**Crystals of space group Pmmm that contain platinum: Poisson's ratio, maximum atomic spin moment and mean nearest-neighbour distance**

The table lists the Poisson's ratio, maximum atomic spin moment and mean nearest-neighbour distance of 6 crystals of space group Pmmm that contain platinum, calculated with PBEsol in VASP.

| crystal | Poisson's ratio | max. spin moment of an atom (μB) | mean nearest-neighbour distance (Å) |
|---|---|---|---|
| TiAlCoPt | 0.324 | 0.722 | 2.594 |
| FeCo2Pt | 0.311 | 2.635 | 2.471 |
| Fe2NiPt | 0.305 | 2.688 | 2.481 |
| Fe2PdPt | 0.297 | 2.861 | 2.648 |
| FeCoPt2 | 0.303 | 2.918 | 2.637 |
| FeNiPt2 | 0.309 | 2.934 | 2.627 |

A larger mean nearest-neighbour distance is mostly accompanied by a lower Poisson's ratio. Compared with FeCo2Pt, TiAlCoPt has a larger mean nearest-neighbour distance (2.594 Å against 2.471 Å), while its Poisson's ratio is higher (0.324 against 0.311). Averaged over the 3 crystals that contain cobalt, the Poisson's ratio is 0.313. The other crystals average 0.304.